**Computed volume per atom and formation energy of crystals of three elements**

The volume per atom and formation energy given here for 18 crystals of three elements came from MACE-MPA-0+D3(BJ) calculations run in MACE.

```
crystal    structure  volume per atom (Å³)  formation energy (eV/atom)
Zn2AsI          P3m1                27.694                       -0.30
InSbSe3          R3m                25.549                       -0.43
Al5Sb2As3        R3m                24.871                       -0.26
HfSiO4         F-43m                23.258                       -3.15
GeSn3O8           P3                22.478                       -1.52
WTeSe            R3m                21.976                       -0.33
PtSn2S6         C2/m                21.045                       -0.52
ZnSn3O4         Amm2                17.978                       -1.38
BaSO3         P2_1/m                16.919                       -2.46
Si3GeO8         P312                16.234                       -2.67
SrZrO3        I4/mcm                14.159                       -3.48
SrSnO3        I4/mcm                13.449                       -2.51
CaCu2O2     I4_1/amd                12.969                       -1.52
ScInO3        I4/mcm                12.928                       -2.18
Ce3ZrO8         C2/m                12.802                       -3.64
CeHfO4        P4/mmm                12.031                       -3.66
GaInO3      P6_3/mmc                11.801                       -1.96
Al3GaO6          R32                 8.878                       -2.96
```

- Where the formation energy was higher, the volume per atom was mostly larger too.
- Not every pair followed it. CaCu2O2 had a higher formation energy than HfSiO4 (-1.52 eV/atom against -3.15 eV/atom), but a volume per atom of 12.969 Å³, which was smaller than the 23.258 Å³ of HfSiO4.
- Another exception was found for GaInO3, which had a higher formation energy than SrZrO3 (-1.96 eV/atom and -3.48 eV/atom) but a volume per atom that was smaller (11.801 Å³ and 14.159 Å³).
- The formation energy was highest for Al5Sb2As3 and lowest for CeHfO4, with values of -0.26 eV/atom and -3.66 eV/atom.